We calculate the minimum direct gap and electron affinity of 10 films with (11-20) faces with HSE06@PBE, using GPAW 26.7.0, and collect the values in the table below. We use crystal structures that were relaxed beforehand with PBE.

| crystal | crystal structure | film | minimum direct gap (eV) | electron affinity (eV) |
|---|---|---|---|---|
| BN(11-20) | wurtzite | 3.8 Å | 4.168 | 3.5 |
| GaAlN2(11-20) | R3m | 4.7 Å | 2.545 | 3.7 |
| LuF3(11-20) | P-3m1 | 7.7 Å | 9.383 | 1.6 |
| BaMgC2O6(11-20) | R-3m | 10.2 Å | 5.843 | 2.0 |
| BaCaF4(11-20) | R-3m | 6.3 Å | 7.228 | 0.8 |
| ZnS(11-20) | P6_3mc | 5.8 Å | 3.743 | 3.3 |
| ZnBeTeS(11-20) | R3m | 3.9 Å | 4.182 | 2.5 |
| GaAlAs2(11-20) | R3m | 4.1 Å | 2.536 | 3.4 |
| PbSbAsO6(11-20) | P312 | 5.2 Å | 4.442 | 3.6 |
| AlGaSbP(11-20) | R3m | 6.2 Å | 0.755 | 4.6 |

The electron affinity ranges from 0.8 eV for BaCaF4(11-20) to 4.6 eV for AlGaSbP(11-20). Crystals with a larger minimum direct gap tend to have a smaller electron affinity, though the relation is not strict.

An exception is PbSbAsO6(11-20): its minimum direct gap of 4.442 eV is larger than that of ZnS(11-20) (3.743 eV), while its electron affinity of 3.6 eV is larger than that of ZnS(11-20) (3.3 eV). The mean electron affinity is 3.9 eV among the 3 crystals that contain gallium and 2.5 eV among the others.